# Calculated minimum optical phonon frequency and band gap across crystals of space group R3m

We run VASP 6.6.1 with r2SCAN+rVV10 on 10 crystals of space group R3m and report their calculated minimum optical phonon frequency and band gap in the table.

| crystal | min. optical phonon at Γ (cm⁻¹) | band gap (eV) |
|---|---|---|
| BN | 761.77 | 4.61 |
| MoSe2 | 169.54 | 1.00 |
| MoAsBr | 144.96 | 0.62 |
| SiSnC2 | 120.73 | 0.00 |
| ScInAsCl | 45.75 | 1.46 |
| ScBiTeSe2 | 43.20 | 1.04 |
| GeSb2Te4 | 35.18 | 0.27 |
| InSbTe2S | 32.89 | 0.49 |
| NbSiC2 | -46.79 | 0.00 |
| TaSiC2 | -68.47 | 0.00 |

Crystals with a higher minimum optical phonon frequency mostly have a larger band gap as well. An exception is SiSnC2, whose minimum optical phonon frequency of 120.73 cm⁻¹ is higher than that of InSbTe2S (32.89 cm⁻¹), while its band gap, 0.00 eV, is smaller than that of InSbTe2S, 0.49 eV. Another exception involves MoSe2 and ScInAsCl. Although the minimum optical phonon frequency of MoSe2 is higher (169.54 cm⁻¹ against 45.75 cm⁻¹), the band gap of MoSe2 is smaller than that of ScInAsCl (1.00 eV against 1.46 eV). At 761.77 cm⁻¹, the minimum optical phonon frequency of BN exceeds that of every other crystal here, and at -68.47 cm⁻¹, the minimum optical phonon frequency of TaSiC2 falls below all the rest. We report imaginary phonon frequencies as negative values in the table. Any such value means that the structure is not stable in this form.